The elastic constant C12, minimum optical phonon frequency and elastic constant C13 given here for 17 crystals of space group P6/mmm are calculated values (PET-OMat-S, UPET).

| crystal | C12 (GPa) | min. optical phonon at Γ (cm⁻¹) | C13 (GPa) |
|---|---|---|---|
| LaOs3Pb2 | 103.19 | -89.88 | 120.4 |
| LaOs3Sn2 | 133.84 | -87.85 | 114.1 |
| CaHfPd10 | 107.64 | -62.93 | 82.2 |
| LaNi3Sn2 | 68.63 | -50.94 | 72.1 |
| CaHfAu10 | 110.97 | -48.37 | 81.5 |
| LaPd2Ge3 | 85.19 | -31.08 | 71.5 |
| LaTiGa4 | 58.58 | 21.55 | 61.5 |
| Li2Zn | 17.57 | 29.83 | 8.4 |
| LiPt3B | 123.03 | 45.27 | 80.8 |
| HfMn6Ge2Sn4 | 46.21 | 49.86 | 38.2 |
| Mg2ReB6 | 103.45 | 97.79 | 38.4 |
| ThZn2 | 47.23 | 101.02 | 54.0 |
| PrMn3C2 | 177.57 | 128.63 | 126.2 |
| PrNi2Si3 | 104.34 | 130.83 | 62.4 |
| ScNi3B2 | 121.06 | 145.92 | 147.5 |
| ScFe3B2 | 179.35 | 159.93 | 174.2 |
| MoB2 | 108.89 | 290.82 | 214.9 |

Sorting the crystals by elastic constant C12 does not produce any clear ordering in minimum optical phonon frequency. LaOs3Pb2 and PrNi2Si3 have nearly the same elastic constant C12 (103.19 GPa and 104.34 GPa) but clearly different values of minimum optical phonon frequency (-89.88 cm⁻¹ and 130.83 cm⁻¹). With 290.82 cm⁻¹, the minimum optical phonon frequency of MoB2 is the highest in the set. With -89.88 cm⁻¹, that of LaOs3Pb2 is the lowest.

The negative entries in the phonon frequency table correspond to imaginary frequencies. Each such entry indicates that the structure is not stable in this form.